We calculated band gap, density of states near the Fermi level and formation energy for 7 crystals that contain gallium. The method was PBEsol. The program was CP2K. The results are listed below.

| crystal | structure | band gap (eV) | DOS within 0.2 eV of the Fermi level (states/eV per atom) | formation energy (eV/atom) |
|---|---|---|---|---|
| GaIn2Sb3 | P3m1 | 0.000 | 0.052 | -0.06 |
| Ga3Pt | Pm-3n | 0.000 | 0.389 | -0.29 |
| MnGaNiPt | F-43m | 0.000 | 0.609 | -0.41 |
| Hf2Ga3Au3 | Amm2 | 0.000 | 0.503 | -0.44 |
| Ti2AlGa | Pmmm | 0.000 | 0.800 | -0.47 |
| Zr2GaInN4 | Cmmm | 0.000 | 0.249 | -0.82 |
| ScGaGeO | R-3m | 0.000 | 0.149 | -1.27 |

The density of states near the Fermi level does not follow the formation energy in any clear way here. The formation energy ranges from -1.27 eV/atom for ScGaGeO to -0.06 eV/atom for GaIn2Sb3.